Below are the Young's modulus, mean nearest-neighbour distance and transverse speed of sound of 11 crystals of three elements. The calculations used PET-OMat-S as implemented in UPET 0.3.1. Unlike the other columns, the mean atomic mass is fixed by the formula alone.

| crystal | Young's modulus (GPa) | mean nearest-neighbour distance (Å) | mean atomic mass (u) | transverse speed of sound (km/s) |
|---|---|---|---|---|
| Ti2SiC (Pmn2_1) | 227.6 | 2.182 | 34 | 4.43 |
| Ga6InN7 (R-3m) | 296.0 | 2.158 | 45 | 4.04 |
| LaHfN2 (P4/mmm) | 255.5 | 2.454 | 86 | 3.26 |
| Nb3WC2 (Cm) | 264.1 | 2.167 | 81 | 3.22 |
| NiCuRh (P3m1) | 216.7 | 2.537 | 75 | 2.89 |
| ZrHfCo4 (F-43m) | 186.9 | 2.567 | 84 | 2.63 |
| ZnIn2S4 (P-42m) | 55.8 | 2.412 | 60 | 2.33 |
| Gd2AgGe2 (P4/mbm) | 96.2 | 2.779 | 114 | 2.13 |
| Pd3PtS4 (Fmmm) | 66.1 | 2.339 | 80 | 1.85 |
| RbBiTe2 (R-3m) | 35.9 | 3.320 | 137 | 1.58 |
| ZnCdBi4 (F222) | 21.0 | 2.894 | 169 | 0.96 |

The transverse speed of sound and the Young's modulus tend to rise together: a higher transverse speed of sound usually comes with a higher Young's modulus. Ti2SiC and Nb3WC2 run counter to this tendency. The transverse speed of sound of Ti2SiC (4.43 km/s) exceeds that of Nb3WC2 (3.22 km/s), whereas the Young's modulus of Ti2SiC (227.6 GPa) is lower than that of Nb3WC2 (264.1 GPa). Ti2SiC has the highest transverse speed of sound in the table, 4.43 km/s, and ZnCdBi4 has the lowest transverse speed of sound, 0.96 km/s.